For 8 crystals of the CdI2 type, the volume per atom and density were calculated with RPBE+D4, using VASP, and are collected in the following table. Unlike the other columns, the mean atomic mass follows from the formula and not from the calculations.

| crystal | mean atomic mass (u) | volume per atom (Å³) | density (g/cm³) |
|---|---|---|---|
| PtS2 | 86.4 | 16.31 | 8.80 |
| TiSe2 | 68.6 | 20.48 | 5.56 |
| SnSe2 | 92.2 | 24.73 | 6.19 |
| Ta2N | 125.3 | 13.42 | 15.50 |
| PtSe2 | 117.7 | 18.85 | 10.37 |
| TaS2 | 81.7 | 18.32 | 7.40 |
| TaSe2 | 113.0 | 20.83 | 9.01 |
| TiTe2 | 101.0 | 25.13 | 6.67 |

A tendency can be seen for the mean atomic mass to be higher where the density is higher. This does not hold for PtS2 and TiTe2. The density of PtS2 is higher (8.80 g/cm³ against 6.67 g/cm³), but its mean atomic mass is lower, at 86.4 u against 101.0 u.

The atoms of TiTe2 occupy more room than those of PtS2 (25.13 Å³ against 16.31 Å³ per atom). As density is the mean atomic mass over the volume per atom, this is why TiTe2 is the less dense crystal even though its atoms are heavier. Of all crystals listed, Ta2N has the highest density, at 15.50 g/cm³, and TiSe2 the lowest, at 5.56 g/cm³. The 3 crystals that contain tantalum have a mean density of 10.64 g/cm³, and the others one of 7.52 g/cm³.